**Results for crystals that contain zirconium: Poisson's ratio and Debye temperature**

Here you find 16 crystals that contain zirconium. For each of them, the Poisson's ratio and Debye temperature were calculated with SevenNet-0 in SevenNet 0.13.0, and the table shows the results.

| crystal | Poisson's ratio | elastic Debye temperature (K) |
|---|---|---|
| Ba8ZrHfO12 (R-3) | 0.29 | 302.39 |
| Ba3ZrNb2O9 (Cmmm) | 0.29 | 464.60 |
| YZrB4 (Immm) | 0.25 | 673.54 |
| ZrNb2Mn8Al (P3m1) | 0.42 | 275.81 |
| Zr3Au4 (R-3) | 0.44 | 147.72 |
| ZrHf3O8 (P2/m) | 0.30 | 472.23 |
| ZrC (rock salt) | 0.24 | 676.27 |
| ZrCoNiSi2 (I-4m2) | 0.37 | 386.46 |
| Zr3Hf4Al (P-6m2) | 0.44 | 139.95 |
| ZrAlW2C4 (C2/m) | 0.44 | 285.86 |
| Zr2HfN3 (P-3m1) | 0.34 | 473.79 |
| ZrHfGe2O8 (Pm) | 0.29 | 400.40 |
| Zr2Cr2SiC3 (P3m1) | 0.33 | 543.00 |
| Sr3ZrRuO7 (I4mm) | 0.30 | 450.19 |
| ZrHfTa2O8 (Pm) | 0.30 | 357.21 |
| ZrWSi2 (Pmc2_1) | 0.38 | 315.59 |

If you split the table into the 3 crystals that contain aluminium and the rest, the mean Poisson's ratio is 0.43 for the first group and 0.32 for the second. As a tendency, a crystal with a higher Poisson's ratio has a lower Debye temperature. Not every pair fits. Take Zr2HfN3 (Poisson's ratio 0.34, Debye temperature 473.79 K) and Ba8ZrHfO12 (Poisson's ratio 0.29, Debye temperature 302.39 K): Zr2HfN3 has the higher Poisson's ratio, yet its Debye temperature is higher.